For 10 crystals of space group R-3m, the minimum optical phonon frequency, maximum zone-centre phonon frequency without LO shift and minimum direct gap listed here were calculated with vdW-DF-C09, using SIESTA.

| crystal | min. optical phonon at Γ (cm⁻¹) | max. phonon at Γ, no LO shift (cm⁻¹) | minimum direct gap (eV) |
|---|---|---|---|
| LiAlO2 | 279.9 | 723.0 | 6.265 |
| MgGeN2 | 220.8 | 660.4 | 2.515 |
| CaCl2 | 173.0 | 231.7 | 5.520 |
| CdCl2 | 140.7 | 234.1 | 3.623 |
| ZnCl2 | 139.1 | 263.4 | 4.487 |
| NaN3 | 127.6 | 2133.6 | 4.185 |
| MgHgO2 | 121.4 | 653.3 | 2.195 |
| HgCl2 | 104.7 | 230.1 | 2.423 |
| NaGaSe2 | 84.8 | 237.0 | 0.935 |
| LiLaBr4 | -50.5 | 275.1 | 1.941 |

- A larger minimum direct gap is, for the most part, accompanied by a higher minimum optical phonon frequency.
- One exception is ZnCl2: its minimum direct gap is larger than that of MgGeN2 (4.487 eV against 2.515 eV), yet its minimum optical phonon frequency, 139.1 cm⁻¹, is lower than that of MgGeN2, 220.8 cm⁻¹.
- Across the table, the minimum direct gap is largest for LiAlO2 (6.265 eV) and smallest for NaGaSe2 (0.935 eV).

A negative phonon frequency in the table should be read as an imaginary one. It follows that a structure showing such a frequency is not stable in its present form.